The table covers 9 point defects in crystals that contain aluminium. For each one it lists the outward shift of the neighbours, maximum shift of a host atom, defect formation energy and gap between filled and empty levels, as calculated in VASP 6.6.1 with r2SCAN.

| crystal | crystal structure | defect | mean outward shift of neighbours (Å) | max. shift of a host atom (Å) | defect formation energy (eV) | gap between filled and empty levels (eV) |
|---|---|---|---|---|---|---|
| AlGaInSb3 | P3m1 | Al vacancy, cell of 23 atoms | -0.502 | 2.0 | 2.4 | 0.00 |
| Al4SbAs2P | Pm | P vacancy, cell of 31 atoms | -0.161 | 0.5 | 4.7 | 0.14 |
| Al2AsP | R3m | P vacancy, cell of 27 atoms | -0.154 | 0.5 | 4.9 | 0.00 |
| Al2GaSb3 | P3m1 | Ga-on-Al antisite (site 2 of 2), cell of 24 atoms | -0.009 | 0.0 | 0.1 | 0.81 |
| AlGa2In2As5 | Cm | Al-on-Ga antisite (site 2 of 2), cell of 30 atoms | -0.004 | 0.0 | -0.4 | 0.87 |
| ScAlInN3 | P3m1 | In-on-Sc antisite, cell of 24 atoms | 0.039 | 0.0 | 4.8 | 2.28 |
| Al2Ga3InP3N3 | P31m | Ga-on-Al antisite, cell of 36 atoms | 0.059 | 0.1 | 1.4 | 0.00 |
| Al3GaP4 | Cm | Ga-on-P antisite (site 2 of 4), cell of 32 atoms | 0.115 | 0.1 | 3.7 | 0.41 |
| Al3InSb2AsP | Pmm2 | In-on-P antisite, cell of 32 atoms | 0.203 | 0.3 | 2.6 | 0.00 |

If we split the table, the 5 crystals that contain phosphorus average 0.11 eV in gap between filled and empty levels, and the rest average 0.99 eV. As a rule, the crystals with a larger maximum shift of a host atom have a smaller gap between filled and empty levels, though the rule is not strict. The tendency does not hold everywhere. Take the P vacancy in Al4SbAs2P and the Ga-on-Al antisite in Al2Ga3InP3N3: the P vacancy in Al4SbAs2P has the larger maximum shift of a host atom, 0.5 Å against 0.1 Å, but its gap between filled and empty levels of 0.14 eV is larger than the 0.00 eV of the Ga-on-Al antisite in Al2Ga3InP3N3.